Each of the 15 crystals that contain gold in the table was calculated with PET-MAD-S 1.6 in UPET 0.3.1, and the table gives the resulting bulk modulus, longitudinal speed of sound and mean nearest-neighbour distance.

\begin{tabular}{lrrrr}
\hline
crystal & structure & bulk modulus (GPa) & longitudinal speed of sound (km/s) & mean nearest-neighbour distance (Å) \\
\hline
InAu2Sb & P-6m2 & 84.0 & 3.18 & 2.8256 \\
InAg7Au2Sn2 & Amm2 & 76.7 & 3.00 & 2.9127 \\
InAuSn2 & P4/mmm & 61.5 & 2.76 & 3.2029 \\
Li2Ag3Au3 & P-6m2 & 84.6 & 3.11 & 2.8186 \\
ScAuGe & half-Heusler & 100.2 & 4.20 & 2.7035 \\
ZnCuAu & Imma & 112.9 & 3.61 & 2.5890 \\
InCu2Au & P4/mmm & 111.7 & 3.60 & 2.7578 \\
K3AuSi3Ge & Pmn2\_1 & 23.6 & 3.35 & 2.7569 \\
ZrAlAu & Imma & 123.5 & 4.73 & 2.7908 \\
Cu3Au & Cu3Au type & 131.4 & 4.00 & 2.6475 \\
AgAuSn2 & P-3m1 & 64.4 & 3.10 & 2.8147 \\
LuAu & CsCl type & 94.8 & 3.06 & 3.0253 \\
AuPt & P4/mmm & 171.7 & 3.34 & 2.8337 \\
Cu4AuSn & F-43m & 114.9 & 3.83 & 2.6089 \\
Rb2LiAu3 & P-3m1 & 21.0 & 2.26 & 3.0493 \\
\hline
\end{tabular}

Crystals with a higher longitudinal speed of sound tend to have a smaller mean nearest-neighbour distance, though not in every case. A departure from this pattern is seen for ZrAlAu and ZnCuAu. Their longitudinal speeds of sound are 4.73 km/s and 3.61 km/s, so ZrAlAu has the higher longitudinal speed of sound, but the mean nearest-neighbour distances are 2.7908 Å and 2.5890 Å, so the mean nearest-neighbour distance of ZrAlAu is larger. Of all the entries, InAuSn2 reaches the largest mean nearest-neighbour distance and ZnCuAu the smallest, with 3.2029 Å and 2.5890 Å respectively.